## Electron mean free path at 300 K and minimum optical phonon frequency computed for crystals of two elements

Calculations with PBEsol in the unnamed plane-wave code were carried out for 18 crystals of two elements, and the resulting electron mean free path at 300 K and minimum optical phonon frequency are tabulated below.

| crystal | electron mean free path at 300 K (nm) | min. optical phonon at Γ (cm⁻¹) |
|---|---|---|
| CuAg (Pmmn) | 28.3 | 74.20 |
| Au7Sn (Fm-3m) | 9.4 | 38.77 |
| TiPd3 (Cu3Au type) | 43.5 | 143.76 |
| TiRh7 (Fm-3m) | 7.9 | 122.96 |
| NiW3 (Cu3Au type) | 4.9 | 152.48 |
| CoSn2 (I4/mcm) | 11.3 | 104.17 |
| TiMo3 (P2/m) | 8.3 | 185.67 |
| CuIr (WC type) | 3.7 | 107.98 |
| NbRh3 (Cu3Au type) | 13.4 | 154.97 |
| CuPt2 (I4/mmm) | 7.4 | 99.55 |
| Ta6C5 (C2/m) | 6.2 | 124.22 |
| NiB (Cmcm) | 11.7 | 207.75 |
| AlMo3 (Immm) | 4.2 | 159.90 |
| NbW (Cmmm) | 16.3 | 168.49 |
| Al3Pd5 (Cmmm) | 10.5 | 79.10 |
| Nb2Mo3 (R-3m) | 15.6 | 199.27 |
| CuAu2 (I4/mmm) | 29.3 | 76.84 |
| ZrSi2 (Fddd) | 10.5 | 169.52 |

No clear relation between the minimum optical phonon frequency and the electron mean free path at 300 K is seen in this table. An electron mean free path at 300 K of 43.5 nm is calculated for TiPd3, the longest value in the table. The shortest, 3.7 nm, belongs to CuIr.